**Change in volume per atom and distance to the site's neighbours of lithium-doped crystals**

This table gives calculated change in volume per atom and distance to the site's neighbours for 20 lithium-doped crystals. The calculations used PBE and were run in the unnamed code.

```
crystal	crystal structure	defect	change in volume (%)	mean distance to neighbours (Å)
La2CuO4	Cmce	Li-doped, cell of 28 atoms	-1.9	1.969
ZnCd3O4	P-43m	Li-doped, cell of 32 atoms	-0.5	2.053
Mg4ZnO5	I4/m	Li-doped, cell of 40 atoms	-0.7	2.187
Zn7CdS8	P3m1	Li-doped, cell of 64 atoms	-1.0	2.375
Mg3ZnHg2S6	P3m1	Li-doped, cell of 36 atoms	-1.8	2.424
CuAsS	Pnma	Li-doped, cell of 24 atoms	1.1	2.446
K2CdSiSe4	I-4	Li-doped, cell of 32 atoms	-0.9	2.548
LuAl7Au3	R-3c	Li-doped, cell of 44 atoms	-0.2	2.580
AlNi	R-3m	Li-doped, cell of 32 atoms	0.8	2.658
AlCu	WC type	Li-doped, cell of 36 atoms	0.3	2.708
Mn2GaTlCo4	R-3m	Li-doped, cell of 32 atoms	0.0	2.734
Cu3AuSn4	C2/m	Li-doped, cell of 32 atoms	-0.8	2.748
NiPd5	P-3m1	Li-doped, cell of 24 atoms	-0.8	2.770
ZnHg2Te3	C2	Li-doped, cell of 24 atoms	-4.0	2.770
ZnAg6Si	Pmm2	Li-doped, cell of 32 atoms	0.1	2.833
CuAuSn8	C222	Li-doped, cell of 40 atoms	0.3	2.862
Al3Ga2	C2/m	Li-doped, cell of 40 atoms	-0.5	2.874
Cd2SnSe3	P-3m1	Li-doped, cell of 24 atoms	-3.2	2.894
Mg3SbAs	Pmm2	Li-doped, cell of 30 atoms	-1.2	3.015
Ge2BiSb3Te8	P1	Li-doped, cell of 28 atoms	0.9	3.023
```

There is no obvious link between the change in volume per atom and the distance to the site's neighbours here. In the table, 3 crystals contain oxygen. Their mean distance to the site's neighbours is 2.070 Å, compared with 2.721 Å for the rest. The distance to the site's neighbours is largest for Li-doped Ge2BiSb3Te8 (3.023 Å) and smallest for Li-doped La2CuO4 (1.969 Å).